Young's modulus and elastic constant C44 in crystals that contain nickel

What follows is a table of Young's modulus and elastic constant C44 for 11 crystals that contain nickel, all of it calculated with HSE06 in the unnamed plane-wave code.

```
crystal	Young's modulus (GPa)	C44 (GPa)
SrNiF6 (R-3m)	56.85	28.53
InNiAuSn (P3m1)	88.05	46.45
In2Ni6C (Fm-3m)	116.76	51.90
InNiSn (I4/mmm)	117.66	42.18
InNi3 (I4/mmm)	144.22	92.58
ZrNiGe2 (P4/nmm)	179.26	96.62
Zr3Al3NiCu2 (P-62m)	193.71	111.02
NbAl5Ni4 (P4/mmm)	208.56	123.54
Zn2Ni6C (Fm-3m)	221.74	109.76
ZrNiGe (half-Heusler)	227.23	92.04
Ta2Ni (I4/mcm)	255.39	107.66
```

I see a general tendency for the elastic constant C44 to be higher when the Young's modulus is higher. It is a tendency, not a law. ZrNiGe and Zr3Al3NiCu2 break the pattern. With 227.23 GPa, ZrNiGe has the higher Young's modulus (against 193.71 GPa for Zr3Al3NiCu2), while its elastic constant C44 of 92.04 GPa is lower than the 111.02 GPa of Zr3Al3NiCu2. If I sort the table by elastic constant C44, NbAl5Ni4 comes out on top at 123.54 GPa and SrNiF6 at the bottom at 28.53 GPa.